## Change in volume per atom, distance to the site's neighbours and maximum gap near the Fermi level of selected germanium-doped crystals

For 6 germanium-doped crystals we give the change in volume per atom, distance to the site's neighbours and maximum gap near the Fermi level. All values were computed with PBEsol using VASP.

| crystal | crystal structure | defect | change in volume (%) | mean distance to neighbours (Å) | max. gap near the Fermi level (eV) |
|---|---|---|---|---|---|
| Ga3InAs2P2 | R3m | Ge-doped, cell of 32 atoms | 0.49 | 2.45 | 0.2 |
| Ga2InP3 | P3m1 | Ge-doped, cell of 24 atoms | 0.99 | 2.41 | 0.3 |
| Na3SbO4 | P-43n | Ge-doped, cell of 32 atoms | -1.41 | 1.77 | 2.2 |
| Zn2SiO4 | I-42d | Ge-doped, cell of 28 atoms | 1.55 | 1.77 | 2.5 |
| BaAl2Si2O8 | P-3 | Ge-doped, cell of 39 atoms | 1.10 | 1.75 | 4.7 |
| SiO2 | P2_12_12_1 | Ge-doped, cell of 24 atoms | 0.29 | 1.74 | 5.1 |

The extremes of change in volume per atom are Ge-doped Zn2SiO4 with 1.55 % and Ge-doped Na3SbO4 with -1.41 %. Across this table, the change in volume per atom gives no clear guide to the maximum gap near the Fermi level. The mean change in volume per atom is 0.98 % over the 3 crystals that contain silicon and 0.02 % over the remainder.